# A table of elastic constant C44, Poisson's ratio, Young's modulus and elastic constant C12 for crystals of space group P3m1

What this table holds is the elastic constant C44, Poisson's ratio, Young's modulus and elastic constant C12 of 15 crystals of space group P3m1. None of it is measured: every value comes from PET-OMAD-S calculations run in UPET. These calculations don't tell us whether all of these crystals can actually be made, and some of them exist only on paper.

| crystal | C44 (GPa) | Poisson's ratio | Young's modulus (GPa) | C12 (GPa) |
|---|---|---|---|---|
| InAg4Au2Sn | 12 | 0.43 | 43.0 | 84 |
| Mg3Zn3Se5S | 13 | 0.35 | 48.3 | 42 |
| Ga2In4As3N3 | 23 | 0.36 | 67.9 | 68 |
| Zn3Be2Hg3S8 | 25 | 0.33 | 71.2 | 49 |
| Al2AsN | 34 | 0.36 | 84.9 | 82 |
| TiAlCu | 36 | 0.37 | 89.4 | 82 |
| Sc2InN3 | 37 | 0.35 | 123.7 | 109 |
| Al2BP3 | 46 | 0.27 | 131.6 | 58 |
| HfTa2SiC4 | 49 | 0.35 | 168.6 | 120 |
| Al3GaPN3 | 70 | 0.29 | 186.2 | 102 |
| MgSiN2 | 65 | 0.27 | 217.6 | 112 |
| SiSnC2 | 89 | 0.23 | 266.1 | 94 |
| YSc2Al3N6 | 130 | 0.22 | 351.9 | 130 |
| HfTiNbN3 | 196 | 0.28 | 364.0 | 149 |
| ZrTaWC3 | 211 | 0.27 | 412.0 | 174 |

If you run down the column, ZrTaWC3 has the highest Young's modulus at 412.0 GPa, and InAg4Au2Sn has the lowest at 43.0 GPa. There is a tendency here: where the Young's modulus is higher, the elastic constant C44 is usually higher too. Compare MgSiN2 with Al3GaPN3. The Young's modulus is higher for MgSiN2 (217.6 GPa against 186.2 GPa), but the elastic constant C44 of MgSiN2 is lower (65 GPa against 70 GPa). The 3 crystals that contain carbon have a mean Young's modulus of 282.2 GPa, while the others average 148.3 GPa.